**Results for crystals of space group I-4m2 that contain nitrogen: minimum optical phonon frequency, phonon-limited resistivity at 300 K, electron mean free path at 300 K and longitudinal speed of sound**

For 8 crystals of space group I-4m2 that contain nitrogen, the minimum optical phonon frequency, phonon-limited resistivity at 300 K, electron mean free path at 300 K and longitudinal speed of sound were calculated with PBEsol using the unnamed plane-wave code. The results are collected in the following table.

| crystal | min. optical phonon at Γ (cm⁻¹) | resistivity from phonons at 300 K (μΩ cm) | electron mean free path at 300 K (nm) | longitudinal speed of sound (km/s) |
|---|---|---|---|---|
| Hf2NbAlN4 | 139.47 | 26 | 5 | 6.99 |
| Zr2HfTiN4 | 150.89 | 19 | 4 | 7.60 |
| TiMoN | 178.00 | 51 | 4 | 7.32 |
| ZrHfTi2N4 | 148.57 | 21 | 3 | 7.85 |
| Ti4CN2 | 233.43 | 38 | 3 | 8.97 |
| ZrHf2TaN4 | 110.59 | 23 | 3 | 6.38 |
| Zr2HfNbN4 | 144.65 | 26 | 3 | 7.36 |
| ZrHf2NbN4 | 128.66 | 29 | 3 | 6.80 |

- The longitudinal speed of sound ranges from 6.38 km/s for ZrHf2TaN4 to 8.97 km/s for Ti4CN2.
- A higher minimum optical phonon frequency mostly goes together with a higher longitudinal speed of sound in this table.
- One departure from the trend concerns TiMoN and ZrHfTi2N4. With a minimum optical phonon frequency of 178.00 cm⁻¹, TiMoN lies above ZrHfTi2N4 at 148.57 cm⁻¹, but its longitudinal speed of sound, 7.32 km/s, is lower than that of ZrHfTi2N4, 7.85 km/s.
- The 4 crystals that contain titanium have a mean longitudinal speed of sound of 7.94 km/s, compared with 6.88 km/s for the remaining ones.